Calculated values of density of states near the Fermi level and volume per atom across crystals that contain boron

The table below lists the calculated density of states near the Fermi level and volume per atom of 9 crystals that contain boron. All values were obtained with rev-vdW-DF2 in VASP.

```
crystal	structure	DOS within 0.2 eV of the Fermi level (states/eV per atom)	volume per atom (Å³)
InB3P2N2	P-6m2	0.1	15.033
GaBAsN	P3m1	0.2	14.226
GaB3Sb2N2	R3m	0.1	13.911
FeBN2	P-6m2	0.4	10.678
WB	I4_1/amd	0.3	10.419
ScB3N4	Imm2	0.2	10.418
MoB	Cmcm	0.5	10.331
MoB	I4_1/amd	0.3	10.325
ScGaB2N4	P3m1	0.6	9.208
```

ScB3N4 and MoB (Cmcm) have nearly the same volume per atom (10.418 Å³ and 10.331 Å³), but their density of states near the Fermi level differs clearly, at 0.2 states/eV per atom and 0.5 states/eV per atom. The volume per atom and the density of states near the Fermi level largely run against each other, so a larger volume per atom mostly comes with a lower density of states near the Fermi level. Compare FeBN2 with ScB3N4. The volume per atom is larger for FeBN2 (10.678 Å³ against 10.418 Å³), but the density of states near the Fermi level of FeBN2 is higher (0.4 states/eV per atom against 0.2 states/eV per atom).